# Results for crystals that contain germanium: formation energy, minimum direct gap and mean nearest-neighbour distance

For 13 crystals that contain germanium I calculated the formation energy, minimum direct gap and mean nearest-neighbour distance with PBEsol, using VASP 6.6.1, and the following table sets out the results.

| crystal | structure | formation energy (eV/atom) | minimum direct gap (eV) | mean nearest-neighbour distance (Å) |
|---|---|---|---|---|
| Si10Ge5Pb | P1 | 0.087 | 0.290 | 2.379 |
| CdGeN2 | I-42d | -0.095 | 0.850 | 1.964 |
| Os4Si3Ge | R3 | -0.283 | 0.523 | 2.393 |
| Ge2SnS2O4 | P1 | -1.151 | 1.715 | 1.878 |
| GeSn3O8 | R3m | -1.315 | 1.600 | 1.832 |
| MnGeO3 | R-3 | -1.634 | 1.148 | 1.919 |
| GeSn3O8 | Cm | -1.672 | 1.680 | 1.979 |
| SiGe2SnO8 | P1 | -1.894 | 3.392 | 1.716 |
| MgGe2O5 | P-1 | -2.054 | 2.688 | 1.823 |
| HfTiGe2O8 | Immm | -2.551 | 1.460 | 1.928 |
| Y2Ge2O7 | C2/m | -2.712 | 4.029 | 1.842 |
| Ca2TiGeO6 | P4/mmm | -2.785 | 2.467 | 2.032 |
| HfAl4Si2GeO14 | Cm | -2.874 | 3.903 | 1.724 |

If we sort the table by mean nearest-neighbour distance, SiGe2SnO8 comes at one end with 1.716 Å and Os4Si3Ge at the other with 2.393 Å. As a rough rule, the larger the minimum direct gap, the smaller the mean nearest-neighbour distance, with some exceptions. Not every pair fits. For Ca2TiGeO6 and MnGeO3 the minimum direct gap is 2.467 eV and 1.148 eV, the mean nearest-neighbour distance 2.032 Å and 1.919 Å, so Ca2TiGeO6 has the larger mean nearest-neighbour distance in spite of its larger minimum direct gap. Calculations of this kind leave open whether each of these crystals can be made. A few exist only on paper.